The table lists the band gap and effective hole mass of 10 crystals of three elements, as calculated with HLE17 in VASP. All structures had previously been relaxed using r2SCAN. Unlike the other columns, the mean atomic mass follows from the formula alone.

```
crystal                band gap (eV)  hole mass (mₑ)  mean atomic mass (u)
NbBiO4 (Cmc2_1)                2.479            1.70                  61.0
Ga6AsN5 (P31m)                 1.399            0.42                  46.9
Al2PN (Pmc2_1)                 1.295            0.55                  24.7
Al4P3N (Amm2)                  0.482            0.41                  26.9
Hf2CN4 (P-3m1)                 2.707            1.55                  60.7
TaInPt (half-Heusler)          0.346            0.12                 163.6
TaTlPt (half-Heusler)          0.408            0.13                 193.5
Sr2CaSe3 (P-3m1)               3.036            0.55                  75.4
AgBO2 (I-42d)                  2.567            2.35                  37.7
Al4AsP3 (Amm2)                 2.475            0.42                  34.5
```

Where the band gap is larger, the effective hole mass is usually larger too. One exception is given by Sr2CaSe3 and NbBiO4, with values of band gap of 3.036 eV and 2.479 eV and values of effective hole mass of 0.55 mₑ and 1.70 mₑ. Here the crystal with the larger band gap, Sr2CaSe3, has the smaller effective hole mass. Against the tendency as well, an effective hole mass of 0.42 mₑ is computed for Al4AsP3, which is smaller than the 0.55 mₑ of Al2PN, although the band gap of Al4AsP3 (2.475 eV) is larger than that of Al2PN (1.295 eV). The band gap ranges from 0.346 eV for TaInPt to 3.036 eV for Sr2CaSe3. Values of effective hole mass of 1.70 mₑ for NbBiO4 and 0.42 mₑ for Al4AsP3 are found, despite nearly equal values of band gap of 2.479 eV and 2.475 eV.